For 8 crystals with the zinc-blende structure we calculated the density, band gap and lattice parameter a with BLYP in VASP, and the table collects those values. You get the mean atomic mass straight from the formula, so it isn't a calculated result. With BLYP, volumes usually come out slightly larger than measured ones, which makes the densities slightly too low.

```json
[
  {"crystal": "YSe", "density (g/cm³)": 4.1, "band gap (eV)": 0.00, "a (Å)": 6.492, "mean atomic mass (u)": 83.94},
  {"crystal": "BP", "density (g/cm³)": 2.9, "band gap (eV)": 1.58, "a (Å)": 4.594, "mean atomic mass (u)": 20.89},
  {"crystal": "AlSb", "density (g/cm³)": 3.9, "band gap (eV)": 0.86, "a (Å)": 6.332, "mean atomic mass (u)": 74.37},
  {"crystal": "ZnS", "density (g/cm³)": 3.8, "band gap (eV)": 1.78, "a (Å)": 5.542, "mean atomic mass (u)": 48.72},
  {"crystal": "MgO", "density (g/cm³)": 2.7, "band gap (eV)": 3.67, "a (Å)": 4.629, "mean atomic mass (u)": 20.15},
  {"crystal": "SiGe", "density (g/cm³)": 3.6, "band gap (eV)": 0.63, "a (Å)": 5.707, "mean atomic mass (u)": 50.36},
  {"crystal": "BAs", "density (g/cm³)": 4.9, "band gap (eV)": 1.46, "a (Å)": 4.881, "mean atomic mass (u)": 42.87},
  {"crystal": "BN", "density (g/cm³)": 3.4, "band gap (eV)": 4.84, "a (Å)": 3.646, "mean atomic mass (u)": 12.41}
]
```

There's a tendency here. Where the lattice parameter a is larger, the mean atomic mass is usually higher as well. If you compare MgO with BP, it goes against the trend. MgO has the larger lattice parameter a (4.629 Å against 4.594 Å), and still its mean atomic mass (20.15 u) is lower than that of BP (20.89 u). Take BN 3.646 Å, BP 4.594 Å, BAs 4.881 Å. Only one element changes, down the group, and the lattice parameter a climbs step by step.